The table below gives minimum direct gaps for 9 crystals that contain sodium, calculated with PBEsol using Quantum ESPRESSO 7.5. No calculation went into the mean atomic mass. It is derived from the formula of each crystal.

\begin{tabular}{lrrr}
\hline
crystal & structure & mean atomic mass (u) & minimum direct gap (eV) \\
\hline
Na2Se3 & Cmc2\_1 & 56.6 & 0.656 \\
Na6InAuS4 & R-3 & 48.2 & 1.038 \\
NaTi2BiO6 & Fm-3m & 42.4 & 1.741 \\
NaLaGe2O6 & I-42m & 40.3 & 1.407 \\
NaInSi2O6 & C2/c & 29.0 & 3.776 \\
K2Na3F5 & R-3m & 24.2 & 6.078 \\
NaCaF3 & cubic perovskite & 24.0 & 5.262 \\
NaC & I4\_1/acd & 17.5 & 3.389 \\
NaLiB2F8 & Amm2 & 17.0 & 8.362 \\
\hline
\end{tabular}

Across the table, a higher mean atomic mass tends to go with a smaller minimum direct gap. K2Na3F5 and NaC go against this tendency. K2Na3F5 has the higher mean atomic mass of the two (24.2 u against 17.5 u), yet its minimum direct gap (6.078 eV) is larger than that of NaC (3.389 eV). NaLiB2F8 has the largest minimum direct gap in the table, at 8.362 eV. The smallest minimum direct gap belongs to Na2Se3, at 0.656 eV.